The table gives calculated values for 13 crystals that contain silicon. It shows the longitudinal speed of sound, transverse speed of sound and formation energy. We used r2SCAN in the unnamed code for all of them.

| crystal | longitudinal speed of sound (km/s) | transverse speed of sound (km/s) | formation energy (eV/atom) |
|---|---|---|---|
| SiO2 (rutile) | 11.978 | 7.28 | −2.8788 |
| Si3GeO8 (P2/m) | 10.821 | 6.47 | −2.5937 |
| VSi2 (P6_222) | 9.249 | 5.86 | −0.4655 |
| V4SiC3 (P6_3/mmc) | 9.182 | 5.36 | −0.6097 |
| V2Mo2Si7Ge (Cm) | 8.323 | 5.20 | −0.3778 |
| HfSiGeSnO8 (Cmm2) | 7.749 | 4.31 | −2.4566 |
| Zn2SiSnO6 (R3) | 7.726 | 4.18 | −2.0102 |
| Si3Ge (R3m) | 7.554 | 4.59 | 0.0083 |
| Mo2SiGe3 (Amm2) | 6.956 | 4.41 | −0.1703 |
| W2Si3Ge (Amm2) | 6.779 | 4.31 | −0.1800 |
| W2SiGe3 (Amm2) | 6.061 | 3.82 | 0.0387 |
| NiSiGe (P4/mmm) | 5.593 | 2.62 | −0.2283 |
| ZrTaSi2 (R-3m) | 5.466 | 2.92 | −0.4198 |

The highest longitudinal speed of sound belongs to SiO2, with 11.978 km/s. The lowest longitudinal speed of sound belongs to ZrTaSi2, with 5.466 km/s. In most cases, a higher transverse speed of sound goes with a higher longitudinal speed of sound. There may be exceptions.

Compare Si3Ge with HfSiGeSnO8. The transverse speed of sound is higher for Si3Ge (4.59 km/s) than for HfSiGeSnO8 (4.31 km/s). But the longitudinal speed of sound of Si3Ge (7.554 km/s) is lower than that of HfSiGeSnO8 (7.749 km/s). The same happens with Mo2SiGe3 and Zn2SiSnO6. Mo2SiGe3 has a higher transverse speed of sound than Zn2SiSnO6, 4.41 km/s compared with 4.18 km/s. Its longitudinal speed of sound is lower, though: 6.956 km/s compared with 7.726 km/s.